For 10 films with (0001) faces, the density of states near the Fermi level and work function were calculated with LDA, using SIESTA, and are collected in the table that follows. The geometries were not optimized anew: they had been relaxed beforehand with PBEsol.

<table>
<tr><th>crystal</th><th>crystal structure</th><th>film</th><th>DOS within 0.2 eV of the Fermi level (states/eV per atom)</th><th>work function (eV)</th></tr>
<tr><td>Y(0001)</td><td>hcp</td><td>13.9 Å</td><td>2.145</td><td>2.7</td></tr>
<tr><td>NiPt2(0001)</td><td>–</td><td>13 Å, Pt at the surface</td><td>1.645</td><td>5.9</td></tr>
<tr><td>NiPtRh(0001)</td><td>–</td><td>13 Å, Rh at the surface</td><td>1.578</td><td>5.4</td></tr>
<tr><td>Co3Ir2(0001)</td><td>–</td><td>10 Å, Ir at the surface</td><td>1.326</td><td>5.7</td></tr>
<tr><td>Co(0001)</td><td>–</td><td>10 Å, Co at the surface</td><td>1.002</td><td>5.2</td></tr>
<tr><td>Nb2WMo2(0001)</td><td>R-3m</td><td>9.2 Å</td><td>0.888</td><td>3.8</td></tr>
<tr><td>NbGe2(0001)</td><td>P6_222</td><td>9.0 Å</td><td>0.845</td><td>4.3</td></tr>
<tr><td>NbSi2(0001)</td><td>P6_222</td><td>4.4 Å</td><td>0.708</td><td>4.3</td></tr>
<tr><td>Li3Ga2(0001)</td><td>R-3m</td><td>18.4 Å</td><td>0.346</td><td>4.3</td></tr>
<tr><td>InCu3O2(0001)</td><td>R-3m</td><td>9.7 Å</td><td>0.047</td><td>4.8</td></tr>
</table>

No clear tendency links the density of states near the Fermi level with the work function in this set of crystals.